Computed band gap, formation energy and volume per atom for crystals of space group I-4

The table lists the calculated band gap, formation energy and volume per atom of 9 crystals of space group I-4. All values were obtained with PBEsol in VASP 6.6.1.

| crystal | band gap (eV) | formation energy (eV/atom) | volume per atom (Å³) |
|---|---|---|---|
| GaCuSiSe4 | 1.43 | −0.4395 | 22.62 |
| KGa2AuTe4 | 0.00 | −0.2926 | 31.73 |
| Be2SiSnAs4 | 0.55 | −0.1686 | 20.36 |
| CaMgAlAgS4 | 2.16 | −1.2032 | 23.27 |
| Al5BiP4 | 1.15 | −0.3990 | 22.25 |
| ZnCdPb2As4 | 0.00 | 0.0465 | 27.90 |
| ScTaVAlO8 | 1.99 | −2.8334 | 9.98 |
| BeAg2PbSe4 | 0.00 | −0.2541 | 24.55 |
| AlPSe4 | 1.05 | −0.3528 | 25.44 |

In general, a higher formation energy is accompanied by a smaller band gap. An exception to this trend is Be2SiSnAs4: its formation energy is higher than that of KGa2AuTe4 (−0.1686 eV/atom vs −0.2926 eV/atom), yet its band gap is larger (0.55 eV vs 0.00 eV). The mean formation energy amounts to −1.1971 eV/atom for the 4 crystals that contain aluminium and to −0.2217 eV/atom for all other crystals in the table. Whether every one of these crystals can be synthesised cannot be determined from such calculations, and some are known only as hypothetical structures.